**Calculated formation energy and volume per atom: crystals that contain niobium**

Calculations with PW91 in GPAW 26.7.0 gave formation energy and volume per atom for 10 crystals that contain niobium. The table collects the results.

```
crystal	formation energy (eV/atom)	volume per atom (Å³)
NbW2C3 (P3m1)	0.28	13.116
K2TaNbO6 (Fm-3m)	-2.65	12.979
NbBi (I4_1md)	0.27	23.236
NbTe4 (P4/mcc)	-0.33	30.131
NbSiC2 (P3m1)	0.00	12.387
TiTa2NbSi8 (Pmm2)	-0.34	15.043
HfNbCN (P3m1)	-1.09	11.524
NbP4 (P4/mmm)	-0.29	16.850
NbW2C3 (P-6m2)	-0.13	12.441
NbAlRu2 (Heusler)	-0.65	14.780
```

In this table the volume per atom and the formation energy show no clear relation. The volume per atom ranges from 11.524 Å³ for HfNbCN to 30.131 Å³ for NbTe4.